### Calculated values of degree of spin polarisation near the Fermi level and net spin moment per atom for crystals of two elements

Using Quantum ESPRESSO 7.5 with PBEsol, the degree of spin polarisation near the Fermi level and net spin moment per atom were calculated for 8 crystals of two elements, and the table below presents them side by side. It should be kept in mind that the geometries come from a prior relaxation with PBE. Mean atomic mass is included for comparison, but it comes from the formula and not from the calculations.

| crystal | structure | degree of spin polarisation (%) | mean atomic mass (u) | net moment per atom (μB) |
|---|---|---|---|---|
| La2Co3 | Cmce | 31.36 | 90.92 | 0.43 |
| FeCo3 | Cu3Au type | 68.85 | 58.16 | 1.89 |
| FeSb2 | Pnnm | 68.49 | 99.79 | 0.31 |
| Co7Pd3 | P3m1 | 66.88 | 73.18 | 1.35 |
| CoRh | WC type | 24.79 | 80.92 | 1.26 |
| NiPt | P4/mmm | 59.15 | 126.89 | 0.56 |
| Co7Ir3 | P3m1 | 17.31 | 98.92 | 1.32 |
| CoPt | CsCl type | 88.54 | 127.01 | 1.18 |

A general trend links the two properties, in that a larger net spin moment per atom usually comes with a lower mean atomic mass. A counterexample is provided by CoPt, whose net spin moment per atom of 1.18 μB is larger than the 0.43 μB of La2Co3, while its mean atomic mass (127.01 u) is nevertheless higher than the 90.92 u of La2Co3. The two ends of the table in net spin moment per atom are FeCo3, with 1.89 μB, and FeSb2, with 0.31 μB, the former having the largest net spin moment per atom and the latter the smallest net spin moment per atom.